Here we consider 10 crystals with the rock-salt structure and report their band gaps, which were calculated at the r2SCAN+D3(BJ) level with VASP. The structures used here had previously been relaxed with PBEsol. The mean atomic mass is not a result of the calculations but follows directly from the chemical formula.

```
crystal  band gap (eV)  mean atomic mass (u)
GdBi              0.00                183.12
GdAs              0.00                116.09
GdP               0.00                 94.11
RbBr              4.98                 82.69
InN               0.48                 64.41
RbCl              5.66                 60.46
NaBr              5.05                 51.45
MgS               3.46                 28.18
AlN               5.47                 20.49
KH                3.89                 20.05
```

Crystals with a higher mean atomic mass tend to have a smaller band gap. An example of an exception is provided by RbCl and KH. The mean atomic mass is higher for RbCl (60.46 u) than for KH (20.05 u), but the band gap is larger for RbCl, at 5.66 eV against 3.89 eV. Likewise, RbBr has a higher mean atomic mass than MgS (82.69 u and 28.18 u, respectively), but the band gap of RbBr is larger: 4.98 eV, compared with 3.46 eV for MgS. The mean band gap is 0.00 eV among the 3 crystals that contain gadolinium and 4.14 eV among the remaining ones.